For this part of the work we calculated the density and lattice parameter c of 9 crystals of space group P6/mmm, using LDA as implemented in ABINIT 10.8.3, and the results are collected in the table below.

```
crystal	density (g/cm³)	c (Å)
CaPt5	16.15	4.3481
SrPd5	9.80	4.3177
CaPd5	9.34	4.3442
SrZn5	6.78	4.1079
CaZn5	6.38	4.0772
SrAg5	8.69	4.5266
YGa2	6.47	3.9995
YB2	5.29	3.7999
YSi2	4.43	3.8527
```

Among these crystals, CaPt5 has the highest density, at 16.15 g/cm³, while YSi2 has the lowest, at 4.43 g/cm³. The table suggests that a larger lattice parameter c goes, more often than not, with a higher density. This tendency does not hold everywhere. SrAg5 has a larger lattice parameter c than SrPd5 (4.5266 Å against 4.3177 Å), yet its density of 8.69 g/cm³ is lower than the 9.80 g/cm³ of SrPd5. CaPt5 and CaPd5 have almost the same lattice parameter c (4.3481 Å and 4.3442 Å), yet their density differs clearly, at 16.15 g/cm³ and 9.34 g/cm³.